### Results for crystals that contain titanium: density, density of states near the Fermi level and formation energy

In the table that follows, 10 crystals that contain titanium are listed together with their density, density of states near the Fermi level and formation energy. These values were not measured but calculated, with PBEsol in VASP 6.6.1.

| crystal | structure | density (g/cm³) | DOS within 0.2 eV of the Fermi level (states/eV per atom) | formation energy (eV/atom) |
|---|---|---|---|---|
| TiZn2Ni | P4/mmm | 7.47 | 0.9 | -0.22 |
| LaTiO3 | cubic perovskite | 6.54 | 0.4 | -3.33 |
| HfTi3Si2Ge2 | Pm | 6.95 | 0.3 | -0.77 |
| HfTiNbN3 | P3m1 | 9.61 | 0.4 | -1.71 |
| HfTiMoN3 | Imm2 | 9.86 | 0.4 | -1.44 |
| TiAl4Cu | I4/mmm | 3.33 | 0.9 | -0.01 |
| TiPd4Ge | P-6m2 | 10.26 | 0.7 | -0.48 |
| TiVMnCu | P4mm | 7.15 | 1.1 | -0.12 |
| Ti2MnCrO6 | R3 | 4.89 | 0.3 | -2.48 |
| TiNbIr4 | F-43m | 16.08 | 1.3 | -0.29 |

As a tendency, the formation energy increased along with the density of states near the Fermi level across the table. This did not hold for LaTiO3 and HfTi3Si2Ge2. The density of states near the Fermi level of LaTiO3 was higher (0.4 states/eV per atom against 0.3 states/eV per atom), while its formation energy was lower (-3.33 eV/atom against -0.77 eV/atom). The tendency was likewise broken by TiNbIr4 when set beside TiAl4Cu. Its density of states near the Fermi level was higher, 1.3 states/eV per atom as opposed to 0.9 states/eV per atom for TiAl4Cu, while its formation energy was lower, -0.29 eV/atom as opposed to -0.01 eV/atom. The values of the formation energy spanned the range between LaTiO3, with -3.33 eV/atom, and TiAl4Cu, with -0.01 eV/atom.